The table below covers 8 crystals of four elements and gives the mean nearest-neighbour distance, formation energy and density of each. PBEsol calculations in VASP supply every value.

```
crystal      structure  mean nearest-neighbour distance (Å)  formation energy (eV/atom)  density (g/cm³)
Sc2GaAsN4           Pm                                1.941                      -0.890             4.60
LaSc2AlO6       Pmn2_1                                1.952                      -3.314             4.94
Mg2Zn3HgO6          C2                                1.991                      -1.667             5.92
B5SbAs2P2          R3m                                2.016                      -0.023             4.73
Sr2VInO6         Fm-3m                                2.079                      -2.526             5.78
Sc2SnPbO6           R3                                2.098                      -2.518             6.55
Cs2Sn2Pb2O7        P-3                                2.172                      -1.480             5.80
ZnCu2GeTe4         I-4                                2.558                      -0.143             6.05
```

The mean nearest-neighbour distance ranges from 1.941 Å for Sc2GaAsN4 to 2.558 Å for ZnCu2GeTe4. The mean nearest-neighbour distance and the density tend to rise together: a larger mean nearest-neighbour distance usually comes with a higher density. Sr2VInO6 and Mg2Zn3HgO6 run against this tendency: Sr2VInO6 has the larger mean nearest-neighbour distance (2.079 Å against 1.991 Å), yet its density is lower (5.78 g/cm³ against 5.92 g/cm³).